Table of mean nearest-neighbour distance, lattice thermal conductivity at 300 K and density for crystals of two elements

For 7 crystals of two elements, the mean nearest-neighbour distance, lattice thermal conductivity at 300 K and density were calculated with PET-OMAD-S+D3(BJ) using UPET, and the results are collected below.

| crystal | structure | mean nearest-neighbour distance (Å) | lattice thermal conductivity at 300 K (W/(m K)) | density (g/cm³) |
|---|---|---|---|---|
| HfO2 | P2_1/c | 2.0559 | 14 | 10.514 |
| ZrO2 | P4_2/nmc | 2.0689 | 7 | 6.280 |
| InSb | zinc blende | 2.7874 | 14 | 5.891 |
| SrO | rock salt | 2.5368 | 14 | 5.270 |
| FeS2 | Pnnm | 2.1737 | 73 | 5.247 |
| BeSe | zinc blende | 2.1979 | 120 | 4.469 |
| SrCl2 | fluorite | 2.9554 | 3 | 3.312 |

The highest density belongs to HfO2, and the lowest to SrCl2. The mean nearest-neighbour distance mostly falls as the density rises. InSb does not fit this tendency. Its density is higher than that of FeS2 (5.891 g/cm³ against 5.247 g/cm³), yet its mean nearest-neighbour distance is larger (2.7874 Å against 2.1737 Å). For the 3 crystals that contain oxygen, the mean density is 7.355 g/cm³, while the other crystals average 4.730 g/cm³.